**The Debye temperature and bulk modulus of crystals of space group C2/m as calculated**

Calculations with SevenNet-l3i5 in SevenNet supply the Debye temperature and bulk modulus of 18 crystals of space group C2/m, and the table collects the results. The mean atomic mass given in the table is not a result of the calculations but follows directly from the chemical formula.

| crystal | elastic Debye temperature (K) | bulk modulus (GPa) | mean atomic mass (u) |
|---|---|---|---|
| ZnPb5Se2S4 | 157.12 | 21 | 115.63 |
| Ba2SO5 | 202.51 | 34 | 48.34 |
| CaMnTe2 | 202.76 | 38 | 87.55 |
| PdPtTe4 | 161.19 | 46 | 135.32 |
| TaPb2BiS6 | 159.51 | 53 | 99.67 |
| Y2Si2S7 | 322.76 | 53 | 41.67 |
| Cd4PbSe5 | 213.48 | 61 | 105.17 |
| CsSrFe4As4 | 246.74 | 64 | 74.36 |
| ZnSnO3 | 327.27 | 72 | 46.42 |
| Sc2CoMoO6 | 403.09 | 76 | 34.08 |
| Sc5Al2P7 | 405.27 | 99 | 35.40 |
| Lu2Si2O7 | 469.18 | 152 | 47.10 |
| Al2Ga2GeO8 | 640.46 | 158 | 30.31 |
| HfRuSn2O6 | 357.07 | 158 | 61.30 |
| Al3GaCu4O8 | 546.36 | 166 | 33.30 |
| Hf3VO8 | 471.51 | 212 | 59.53 |
| ZrHf4O10 | 495.96 | 248 | 64.34 |
| Ti2WMoC4 | 615.29 | 282 | 52.95 |

Al2Ga2GeO8 stands out with a Debye temperature of 640.46 K, the highest in the table, while the Debye temperature of ZnPb5Se2S4, at 157.12 K, is the lowest. On the whole, the bulk modulus and the Debye temperature rise together: where the bulk modulus is higher, the Debye temperature is mostly higher too, with some exceptions. A counterexample is provided by ZrHf4O10, whose bulk modulus of 248 GPa is higher than the 158 GPa of Al2Ga2GeO8, while its Debye temperature (495.96 K) is nevertheless lower than the 640.46 K of Al2Ga2GeO8. The 3 crystals that contain lead have a mean Debye temperature of 176.70 K, compared with 391.16 K for the remaining ones.